## Table of maximum atomic spin moment and formation energy for crystals that contain tungsten

For 10 crystals that contain tungsten, maximum atomic spin moment and formation energy were calculated with PBE using VASP. The results are given below.

| crystal | max. spin moment of an atom (μB) | formation energy (eV/atom) |
|---|---|---|
| Lu9MnW4 (P6_3/mmc) | 2.6 | 0.195 |
| Fe2WB3 (Amm2) | 1.6 | -0.311 |
| WMoO5 (Pmma) | 1.0 | -1.964 |
| Mn3W3B (Fd-3m) | 0.9 | -0.060 |
| Sr2CuWO6 (I4/m) | 0.6 | -2.256 |
| Ti4WMo3C4N4 (P3m1) | 0.6 | -0.680 |
| Co2IrW2B5 (Imm2) | 0.5 | -0.241 |
| NbCo3Rh3W (P-4m2) | 0.3 | -0.245 |
| NiW2BP2 (C2/m) | 0.0 | -0.232 |
| NiW2C2 (P4/mbm) | 0.0 | 0.384 |

In this set of crystals, formation energy shows no clear dependence on maximum atomic spin moment.